Here are 8 films with (10-10) faces that contain selenium. The columns show ionisation energy, mean nearest-neighbour distance, surface energy and electron affinity. These are calculated values. The method is PBEsol, and the program is VASP 6.6.1.

```
crystal               crystal structure    film  ionisation energy (eV)  mean nearest-neighbour distance (Å)  surface energy (J/m²)  electron affinity (eV)
Mg3Se2S(10-10)                    P-3m1   6.6 Å                   4.229                                 2.44                  1.049                   3.452
Mg6Te5Se(10-10)                   P-3m1  10.7 Å                   4.828                                 2.72                  0.651                   4.721
MgZnSe2(10-10)                   P6_3mc   7.1 Å                   5.912                                 2.41                  0.492                   4.336
Cd2SeS(10-10)                    P6_3mc   7.3 Å                   5.689                                 2.49                  0.398                   4.612
Sn3Te2Se(10-10)                   P-3m1   7.6 Å                   4.854                                 2.88                  0.374                   4.449
CdSe(10-10)                    wurtzite   7.5 Å                   5.701                                 2.57                  0.294                   4.383
Cd3Hg3TeSe2S3(10-10)               P31m  19.3 Å                   5.419                                 2.55                  0.226                   5.017
HgSe(10-10)                    wurtzite  15.1 Å                   5.250                                 2.62                  0.170                   5.154
```

A higher surface energy mostly goes with a smaller electron affinity. The link is not strict. An exception is Mg6Te5Se(10-10) compared with CdSe(10-10). Its surface energy is higher: 0.651 J/m² versus 0.294 J/m². Its electron affinity is larger: 4.721 eV versus 4.383 eV.

Consider the crystals that contain magnesium. There are 3 of them. On average their surface energy is 0.731 J/m², against 0.292 J/m² for the others. Among these crystals, Mg3Se2S(10-10) has the highest surface energy. HgSe(10-10) has the lowest one.